## Calculated density of states near the Fermi level and maximum atomic spin moment of point defects in crystals that contain sulfur

This section collects density of states near the Fermi level and maximum atomic spin moment for 12 point defects in crystals that contain sulfur. All values are my own PBEsol results from VASP.

| crystal | crystal structure | defect | DOS within 0.4 eV of the Fermi level (states/eV per atom) | max. spin moment of an atom (μB) |
|---|---|---|---|---|
| Sc2FeSO3 | P-6m2 | Sb-doped, cell of 28 atoms | 0.312 | 3.48 |
| VMnCS | P3m1 | 12.5% N | 0.731 | 2.12 |
| CoS2 | Pa-3 | 12.5% Se | 0.626 | 0.78 |
| Ga2FeS4 | – | Sb-doped, sheet, cell of 28 atoms | 0.383 | 3.11 |
| Cr2CuS4 | spinel | Co-doped, cell of 28 atoms | 0.411 | 2.63 |
| CoS | NiAs type | Bi-doped, cell of 36 atoms | 0.882 | 0.26 |
| BaTi2Sb2S | P4/mmm | Ba vacancy, cell of 23 atoms | 0.918 | 0.00 |
| Sr2CoCu2S2O2 | I4/mmm | Ni-doped, cell of 36 atoms | 0.492 | 1.80 |
| K2TiCuS4 | P-6m2 | Se-doped, cell of 32 atoms | 0.463 | 0.32 |
| TaCr3Ag2S8 | R-3m | Ag vacancy, cell of 27 atoms | 0.346 | 2.77 |
| NbSnS2 | P6_3/mmc | Mn-doped, cell of 32 atoms | 0.334 | 4.02 |
| MnS2 | Pa-3 | Mn vacancy, cell of 23 atoms | 0.610 | 1.44 |

The density of states near the Fermi level is highest for the Ba vacancy in BaTi2Sb2S and lowest for Sb-doped Sc2FeSO3. Where the maximum atomic spin moment is larger, the density of states near the Fermi level tends to be lower. VMnCS with 12.5% N goes against this. Its maximum atomic spin moment is larger than that of Se-doped K2TiCuS4 (2.12 μB against 0.32 μB), yet its density of states near the Fermi level is higher (0.731 states/eV per atom against 0.463 states/eV per atom).